The table below lists the surface energy and mean nearest-neighbour distance of 6 films with (110) faces that contain antimony. All values were calculated with PET-OMat-S+D3(BJ) in UPET.

```json
[
  {"crystal": "InSb(110)", "crystal structure": "zinc blende", "film": "18.8 Å", "surface energy (J/m²)": 0.5, "mean nearest-neighbour distance (Å)": 2.83},
  {"crystal": "Hf2InPt2Sb(110)", "crystal structure": "I-42d", "film": "6.7 Å", "surface energy (J/m²)": 2.0, "mean nearest-neighbour distance (Å)": 2.70},
  {"crystal": "ZnSnSb2(110)", "crystal structure": "I-42d", "film": "9.0 Å", "surface energy (J/m²)": 0.6, "mean nearest-neighbour distance (Å)": 2.69},
  {"crystal": "GaSb(110)", "crystal structure": "zinc blende", "film": "8.8 Å", "surface energy (J/m²)": 0.7, "mean nearest-neighbour distance (Å)": 2.66},
  {"crystal": "RhSb3(110)", "crystal structure": "Im-3", "film": "9.8 Å", "surface energy (J/m²)": 1.3, "mean nearest-neighbour distance (Å)": 2.58},
  {"crystal": "Ti2GaPt2Sb(110)", "crystal structure": "I-42d", "film": "8.6 Å", "surface energy (J/m²)": 2.1, "mean nearest-neighbour distance (Å)": 2.55}
]
```

Broadly speaking, the mean nearest-neighbour distance decreases as the surface energy increases in this set, so that a higher surface energy generally means a smaller mean nearest-neighbour distance. Not every crystal fits this picture. For Hf2InPt2Sb(110) the surface energy is 2.0 J/m², which is higher than the 0.7 J/m² of GaSb(110), but for GaSb(110) the mean nearest-neighbour distance is 2.66 Å, and that of Hf2InPt2Sb(110), 2.70 Å, is larger.